Below, the table shows the maximum gap near the Fermi level and maximum atomic spin moment of 11 point defects in crystals that contain indium, as we calculate them with HSEsol in VASP. Before these calculations, we relax the crystal structures with PBE.

```
crystal      crystal structure                                               defect  max. gap near the Fermi level (eV)  max. spin moment of an atom (μB)
AlInAsP                    R3m                         In vacancy, cell of 27 atoms                               0.592                              0.11
ScAlInN3                  P3m1  N vacancy (next to 3 In and 3 Sc), cell of 23 atoms                               1.666                              0.12
ZnIn2O4                 spinel                  Zn-on-In antisite, cell of 28 atoms                               1.764                              0.15
Al2GaIn3N6                P3m1                           Si-doped, cell of 36 atoms                               0.517                              0.21
Al3Ga2InTe6                  –                  Ga vacancy, sheet, cell of 35 atoms                               2.098                              0.22
GaInO3                P6_3/mmc                           Zn-doped, cell of 30 atoms                               1.981                              0.23
LiInSe2                 Pna2_1                  Li-on-In antisite, cell of 32 atoms                               2.065                              0.24
In2TeSe                      –                                         25% P, sheet                               0.899                              0.25
In2SeS                       –                                      11.1% Sb, sheet                               1.284                              0.26
InP                   wurtzite                         In vacancy, cell of 35 atoms                               0.588                              0.26
InGaZnO4                   R3m                            N-doped, cell of 28 atoms                               1.217                              0.48
```

The largest maximum atomic spin moment we find is that of N-doped InGaZnO4, 0.48 μB, and the smallest maximum atomic spin moment is that of the In vacancy in AlInAsP, 0.11 μB. Sorting the crystals by maximum gap near the Fermi level does not bring the maximum atomic spin moment into any clear order. With a maximum gap near the Fermi level of 0.592 eV for the In vacancy in AlInAsP and 0.588 eV for the In vacancy in InP, the two crystals are almost equal in this respect, yet the maximum atomic spin moment is 0.11 μB for the In vacancy in AlInAsP and 0.26 μB for the In vacancy in InP.